**Computed values for crystals of space group R3m: density and volume per atom**

The following data cover 9 crystals of space group R3m. Their density and volume per atom were calculated with LDA, using CP2K.

\begin{tabular}{lrr}
\hline
crystal & density (g/cm³) & volume per atom (Å³) \\
\hline
AlGa2BP4 & 3.5 & 17.66 \\
BiSbTeSe2 & 7.3 & 28.17 \\
ZnSnAs2 & 5.7 & 24.24 \\
ScAlO3 & 3.7 & 10.74 \\
Si3GeSn & 4.1 & 22.41 \\
Bi2TeSeS & 7.8 & 28.04 \\
SiSn & 4.7 & 25.80 \\
ScAsTeSe2 & 5.7 & 23.52 \\
Mg5Se2S3 & 2.6 & 23.78 \\
\hline
\end{tabular}

The densities and volumes per atom broadly rise together: crystals with a higher density mostly show a larger volume per atom. ScAlO3 is an exception: its density is higher than that of Mg5Se2S3 (3.7 g/cm³ against 2.6 g/cm³), yet its volume per atom is smaller (10.74 Å³ against 23.78 Å³). The density of a crystal equals its mean atomic mass over its volume per atom. Taking the mass in u and the volume in Å³, the quotient multiplied by 1.6605 is the density in g/cm³.